**A table of maximum gap near the Fermi level and change in volume per atom for point defects in crystals that contain nitrogen**

The table below lists the maximum gap near the Fermi level and change in volume per atom of 18 point defects in crystals that contain nitrogen, all calculated with PBEsol in the unnamed plane-wave code.

```
crystal      crystal structure                      defect  max. gap near the Fermi level (eV)  change in volume (%)
Li2PNO2                 Cmc2_1  Sn-doped, cell of 36 atoms                                 4.2                   5.6
MgCN2                 P6_3/mmc                     5.56% B                                 3.5                   0.1
AlN                   wurtzite  Nb-doped, cell of 48 atoms                                 2.9                   1.3
LiGe2N3                 Cmc2_1  In-doped, cell of 36 atoms                                 2.5                   2.4
Si2Ge3SnN8                  Pm   B-doped, cell of 28 atoms                                 2.3                  -3.8
ZnH4SeN2                  P2_1  Cd-doped, cell of 32 atoms                                 2.2                   3.5
TaNbAl2N4O2                 P1   C-doped, cell of 30 atoms                                 2.1                   1.1
ScGa5N6                     R3   O-doped, cell of 24 atoms                                 1.8                   1.8
CuPN2                    I-42d  Sn-doped, cell of 40 atoms                                 1.6                   3.6
Si3Ge3N8                   P-6  Sb-doped, cell of 28 atoms                                 1.4                   4.1
Zn2PN3                  Cmc2_1  Se-doped, cell of 36 atoms                                 1.3                   4.7
GaN                zinc blende  Ru-doped, cell of 32 atoms                                 1.3                   1.0
YAl2N3                  P2_1/m   C-doped, cell of 24 atoms                                 1.1                   0.8
Mg2InSbN4               Pmn2_1  Ga-doped, cell of 64 atoms                                 1.0                   0.1
YScInN3                   P3m1  Ca-doped, cell of 36 atoms                                 1.0                  -0.1
Ge3N4                    I-43d                     6.25% C                                 0.7                   1.0
Zn2GaNO2                Cmc2_1  Pb-doped, cell of 36 atoms                                 0.5                   3.2
Sc4AlN5                   I4/m   S-doped, cell of 30 atoms                                 0.2                   3.5
```

We looked for a connection between the change in volume per atom and the maximum gap near the Fermi level in these data, but there is no clear one. Of all the crystals in the table, Sn-doped Li2PNO2 has the largest maximum gap near the Fermi level at 4.2 eV, while S-doped Sc4AlN5 has the smallest maximum gap near the Fermi level at 0.2 eV.